The table below lists the degree of spin polarisation near the Fermi level and mean nearest-neighbour distance of 11 crystals that contain silicon, as calculated with PBEsol in VASP 6.6.1.

| crystal | degree of spin polarisation (%) | mean nearest-neighbour distance (Å) |
|---|---|---|
| BaMnWSiO6 (F-43m) | 8 | 2.12 |
| SrFeSiO2 (P4/mmm) | 25 | 2.23 |
| FeSi (rock salt) | 60 | 2.32 |
| VNiSi (half-Heusler) | 78 | 2.35 |
| Co3W3SiGe2 (P-62m) | 20 | 2.38 |
| CoPd3Pt2Si3 (Pm) | 57 | 2.40 |
| VFe2Si (Heusler) | 80 | 2.41 |
| Fe3Si (Cu3Au type) | 50 | 2.49 |
| GdOs2Si2 (I4/mmm) | 12 | 2.54 |
| Ru3Si (Fm-3m) | 8 | 2.58 |
| MnMo2Si (Heusler) | 40 | 2.60 |

Within this set, the mean nearest-neighbour distance cannot be inferred from the degree of spin polarisation near the Fermi level in any clear way.